**Table of maximum shift of a host atom and outward shift of the neighbours for point defects in crystals that contain tantalum**

The table below lists the maximum shift of a host atom and outward shift of the neighbours of 6 point defects in crystals that contain tantalum. All values were calculated with r2SCAN+D3(BJ)-ATM in the unnamed code.

```
crystal    crystal structure                                       defect  max. shift of a host atom (Å)  mean outward shift of neighbours (Å)
TaMoSe2S2              P-6m2          Se-on-Mo antisite, cell of 24 atoms                          0.167                                  0.11
Ta2Nb3N5               P-6m2   Nb vacancy (site 2 of 2), cell of 39 atoms                          0.160                                  0.07
TaBiS4                    Cm                 Bi vacancy, cell of 35 atoms                          0.931                                  0.03
TiTaAlC               P6_3mc          Ta-on-Ti antisite, cell of 32 atoms                          0.022                                  0.01
Ta8W                  I4/mmm  Ta vacancy (14-fold site), cell of 26 atoms                          0.141                                 -0.03
LaYTa2O8                  C2   Ta vacancy (site 1 of 2), cell of 23 atoms                          1.834                                 -0.51
```

In the maximum shift of a host atom column, the top value is found for the Ta vacancy in LaYTa2O8 and the bottom value for the Ta-on-Ti antisite in TiTaAlC, 1.834 Å and 0.022 Å respectively. The outward shift of the neighbours and the maximum shift of a host atom show no clear relation in this table.